The table below lists the mean nearest-neighbour distance and shear modulus of 16 crystals that contain cadmium, calculated with PET-MAD-S 1.6 in UPET.

```
crystal	structure	mean nearest-neighbour distance (Å)	shear modulus (GPa)
CdHgS2	P3m1	2.5542	13.64
Zn3Cd2SeS4	R3m	2.4066	23.29
Mg2Cd2TeS3	Pm	2.5133	16.54
KYCdN2	P-4m2	2.4647	20.36
Mg3Cd4Te6Se	R3m	2.7750	12.32
MgCdSi2As4	I-4	2.4315	32.46
CdBi2	I4_122	3.0017	10.79
CdSiSb2	P3m1	2.6280	14.14
Mg3Zn3Cd4Hg2S12	P31m	2.4348	19.13
Zn4CdTe2S3	R3m	2.4092	25.57
ZnCdSi	P-6m2	2.5910	7.46
Cd6TeSe5	Cm	2.6693	14.29
Zn5Cd5Se8S2	Cm	2.4804	21.29
Cd3Cu5	Pmm2	2.6328	26.98
Cd4Hg2Te4SeS	C2	2.7203	12.97
K4CdAs2	R-3m	2.9941	6.67
```

The crystals MgCdSi2As4 and K4CdAs2 mark the two ends of the range in shear modulus, with 32.46 GPa and 6.67 GPa, respectively. In general, the mean nearest-neighbour distance is smaller where the shear modulus is higher. Against this tendency, Cd3Cu5 has a higher shear modulus than Mg3Zn3Cd4Hg2S12 (26.98 GPa and 19.13 GPa) but a larger mean nearest-neighbour distance (2.6328 Å and 2.4348 Å). Cd6TeSe5 and ZnCdSi also depart from the tendency. The shear modulus of Cd6TeSe5 is higher (14.29 GPa compared with 7.46 GPa), but its mean nearest-neighbour distance is larger, at 2.6693 Å against 2.5910 Å for ZnCdSi.